Crystals of two elements: densities

The calculations used PBEsol+D3(BJ) as implemented in GPAW 26.7.0. They were carried out for 12 crystals of two elements. The table gives the resulting densities. Mean atomic masses come from the formulas alone. No calculation was needed for them.

| crystal | structure | density (g/cm³) | mean atomic mass (u) |
|---|---|---|---|
| BN | zinc blende | 3.6 | 12 |
| MgO2 | R-3m | 3.2 | 19 |
| SiC | wurtzite | 3.3 | 20 |
| Mg5Ge | F-43m | 2.4 | 32 |
| ZnS | wurtzite | 4.3 | 49 |
| Fe3Ge | Cu3Au type | 8.8 | 60 |
| CsH | rock salt | 3.9 | 67 |
| WB2 | P6/mmm | 13.4 | 68 |
| CdSe | wurtzite | 5.8 | 96 |
| TaN | rock salt | 15.8 | 97 |
| Nb3In | Pm-3n | 9.4 | 98 |
| PbTe | CsCl type | 9.9 | 167 |

The density ranges from 2.4 g/cm³ for Mg5Ge to 15.8 g/cm³ for TaN. In most pairs of crystals, the one with the higher density also has the higher mean atomic mass. BN does not fit this pattern when set beside Mg5Ge. Its density is higher, 3.6 g/cm³ against 2.4 g/cm³. Its mean atomic mass is lower, 12 u against 32 u. Comparison: Mg5Ge against BN. The mean atomic mass is larger for Mg5Ge. Its volume per atom is also larger, 22.53 Å³ against 5.78 Å³. Density equals mean atomic mass divided by volume per atom. The volume difference is the reason Mg5Ge is less dense. A further counterexample is WB2 compared with Nb3In. The density of WB2 is 13.4 g/cm³. The density of Nb3In is 9.4 g/cm³. Even so, the mean atomic mass of WB2 is lower: 68 u for WB2 against 98 u for Nb3In. Nb3In is less dense than WB2, although its atoms are heavier. The reason is the space per atom. Each atom of Nb3In occupies 17.44 Å³. In WB2 the value is 8.46 Å³.